Here we look at 7 tin vacancies. For each one, the table gives the outward shift of the neighbours and maximum shift of a host atom, calculated with PET-MAD-S 1.6 using UPET.

| crystal | crystal structure | defect | mean outward shift of neighbours (Å) | max. shift of a host atom (Å) |
|---|---|---|---|---|
| Ge2SnPb2C | P3m1 | Sn vacancy, cell of 23 atoms | -2.7 | 2.75 |
| SnPb | zinc blende | Sn vacancy, cell of 31 atoms | -0.6 | 0.57 |
| AgAuPd6Sn4 | P-3m1 | Sn vacancy (next to 3 Ag and 8 Pd), cell of 35 atoms | 0.0 | 0.56 |
| Ge4Sn | Imm2 | Sn vacancy, cell of 29 atoms | -0.5 | 0.53 |
| Sn | diamond | Sn vacancy, cell of 31 atoms | -0.5 | 0.53 |
| SnGeSiC | P3m1 | Sn vacancy, cell of 35 atoms | 0.3 | 0.34 |
| Cu2AgSn | Cmcm | Sn vacancy, cell of 31 atoms | -0.1 | 0.27 |

The largest maximum shift of a host atom belongs to the Sn vacancy in Ge2SnPb2C (2.75 Å), and the smallest to the Sn vacancy in Cu2AgSn (0.27 Å). As a general tendency, the maximum shift of a host atom is smaller where the outward shift of the neighbours is larger. Here is one case that does not fit: the outward shift of the neighbours is 0.0 Å for the Sn vacancy in AgAuPd6Sn4 and -0.5 Å for the Sn vacancy in Ge4Sn, while the maximum shift of a host atom is 0.56 Å for the Sn vacancy in AgAuPd6Sn4 and 0.53 Å for the Sn vacancy in Ge4Sn, so the Sn vacancy in AgAuPd6Sn4 has the larger maximum shift of a host atom of the two.